### Maximum atomic spin moment and maximum gap near the Fermi level of point defects in crystals that contain magnesium

r2SCAN calculations performed in the unnamed plane-wave code provide the maximum atomic spin moment and maximum gap near the Fermi level of the 7 point defects in crystals that contain magnesium collected here.

```
crystal      crystal structure                                      defect  max. spin moment of an atom (μB)  max. gap near the Fermi level (eV)
Ba3MgTaNbO9               P3m1  Ba vacancy (site 2 of 3), cell of 29 atoms                               0.3                               3.141
Mg2SiO4                  P-3m1                   F-doped, cell of 42 atoms                               0.1                               3.096
MgS                  rock salt                                    12.5% As                               0.3                               2.104
MgZnSe2                   P3m1                  Cu-doped, cell of 36 atoms                               0.3                               1.904
MgTe                  wurtzite                  Ge-doped, cell of 36 atoms                               0.7                               1.547
MgMnTeO6                  P312                 O vacancy, cell of 26 atoms                               2.8                               1.106
MgMnCr4Se8               F-43m                  Cd-doped, cell of 28 atoms                               4.3                               0.437
```

Maximum atomic spin moment and maximum gap near the Fermi level are negatively correlated in this set: crystals whose maximum atomic spin moment is larger mostly have a smaller maximum gap near the Fermi level. Compared with F-doped Mg2SiO4, the Ba vacancy in Ba3MgTaNbO9 combines a larger maximum atomic spin moment (0.3 μB versus 0.1 μB) with a larger maximum gap near the Fermi level (3.141 eV versus 3.096 eV), contrary to the tendency stated above. The maximum atomic spin moment ranges from 0.1 μB for F-doped Mg2SiO4 to 4.3 μB for Cd-doped MgMnCr4Se8.